The table lists the minimum direct gap, bulk modulus and density of 10 crystals of space group C2/m, calculated with PBE+D3(BJ) in the unnamed code.

| crystal | minimum direct gap (eV) | bulk modulus (GPa) | density (g/cm³) |
|---|---|---|---|
| LiAsF4 | 3.2 | 24 | 3.327 |
| LiAsBr4 | 2.2 | 17 | 4.236 |
| LiAsI4 | 1.5 | 17 | 5.054 |
| GePbF8 | 2.3 | 34 | 5.072 |
| Zr3Se4S2 | 1.0 | 37 | 5.106 |
| MgCdI4 | 2.5 | 18 | 5.158 |
| Sc2Sb2Te3S3 | 0.2 | 34 | 5.185 |
| ZrHf2S6 | 0.9 | 39 | 5.445 |
| GaInSe2 | 0.8 | 29 | 5.798 |
| PtSnSe2S2 | 1.0 | 38 | 6.590 |

- MgCdI4 and Sc2Sb2Te3S3 have nearly the same density, 5.158 g/cm³ and 5.185 g/cm³, but clearly different bulk modulus: 18 GPa against 34 GPa.
- Where the density is higher, the bulk modulus is usually higher too.
- Against this tendency, GaInSe2 combines a higher density than Zr3Se4S2 (5.798 g/cm³ against 5.106 g/cm³) with a bulk modulus that is lower (29 GPa against 37 GPa).
- The mean bulk modulus is 37 GPa among the 4 crystals that contain sulfur and 23 GPa among the others.